The table lists 17 crystals of four elements. For each crystal it gives the density and volume per atom. All values were calculated with PBEsol in VASP 6.6.1.

```
crystal      structure  density (g/cm³)  volume per atom (Å³)
TiTaCrN3         P-3m1              9.5                 9.452
Hf2Ti3NbN6        C2/m              9.1                10.253
SrAl2PbO6          R32              6.9                10.650
ZrTa4WC6          P3m1             13.4                11.088
YAlIn2N4        I4/mmm              6.9                12.125
TiTaCo3Ru3        P4mm             11.6                12.699
LaY5Al2O12          Cm              5.2                13.215
Zr4BS2N          P-3m1              6.2                15.219
TaPbSeO3          Amm2              7.2                19.860
Al2In3P4N          R3m              4.2                21.296
TiRe3Te4S4         R3m              8.0                21.495
La2CuAgSi2       P-6m2              6.4                21.841
AlGaIn2P4           Cm              4.1                22.745
Ga3In2As4P         R3m              5.3                24.321
Al2GaIn2As5        R3m              4.8                24.932
GeSnTeSe          Pmm2              6.0                27.499
MgZnHgTe3       C222_1              5.8                31.852
```

Crystals with a higher density mostly have a smaller volume per atom. This is a tendency, not a strict rule. Compare La2CuAgSi2 with LaY5Al2O12. The density is higher for La2CuAgSi2, at 6.4 g/cm³ against 5.2 g/cm³. The volume per atom of La2CuAgSi2, 21.841 Å³, is nevertheless larger than that of LaY5Al2O12, 13.215 Å³. Density is mean atomic mass over volume per atom. The atoms of La2CuAgSi2 take up more room than those of LaY5Al2O12. But they are heavier on average, 84 u against 41 u. The higher mass wins. Hence La2CuAgSi2 is the denser crystal.